The following table holds 13 films that contain aluminium. For each of them the mean nearest-neighbour distance and surface energy were calculated with PET-OMat-S, and the program used was UPET.

\begin{tabular}{lrrrr}
\hline
crystal & crystal structure & film & mean nearest-neighbour distance (Å) & surface energy (J/m²) \\
\hline
TiAl2(001) & I4\_1/amd & 6.0 Å & 2.7364 & 1.54 \\
AlGa(10-10) & R-3m & 8.3 Å & 2.7328 & 0.59 \\
Nb2Al3Cu(10-10) & P6\_3/mmc & 13.3 Å & 2.6120 & 1.91 \\
MnAl2Cu(110) & P4/mmm & 4.0 Å & 2.5559 & 1.47 \\
SrAlGaSe4(100) & P4/nbm & 15.3 Å & 2.5398 & 0.17 \\
Al4CuRu(100) & I422 & 12.0 Å & 2.5162 & 1.57 \\
Al2NiRu(110) & P4/mmm & 8.5 Å & 2.5047 & 1.88 \\
Al2SbP(11-20) & P3m1 & 18.4 Å & 2.4494 & 0.41 \\
AlNiCu(010) & Cm & 8.2 Å & 2.4256 & 1.75 \\
AlGa2P3(11-20) & P3m1 & 7.7 Å & 2.3538 & 0.79 \\
Al2AsP(110) & Pmn2\_1 & 3.4 Å & 2.3359 & 0.56 \\
AlP(10-10) & wurtzite & 10.0 Å & 2.3346 & 0.79 \\
ScAlN2(110) & P4/mmm & 6.4 Å & 2.0771 & 1.02 \\
\hline
\end{tabular}

In this table, the mean nearest-neighbour distance and the surface energy show no clear relation to each other.